**Minimum direct gaps for a set of crystals of space group Pna2_1 that contain nitrogen**

PBE0@PBE calculations performed in GPAW 26.7.0 provide the minimum direct gaps of the 6 crystals of space group Pna2_1 that contain nitrogen collected here. The calculations were performed on structures relaxed beforehand with PBEsol. Of the quantities in the table, the mean atomic mass alone is fixed by the formula and is not a calculated result.

```
crystal  mean atomic mass (u)  minimum direct gap (eV)
ZnSnN2                  53.03                    1.963
ZnGeN2                  41.51                    3.951
MgGeN2                  31.24                    4.768
GaAlN2                  31.18                    5.061
ZnSiN2                  30.37                    5.908
MgSiN2                  20.10                    6.637
```

Sorting the crystals by mean atomic mass gives exactly the reverse of the order obtained by sorting them by minimum direct gap.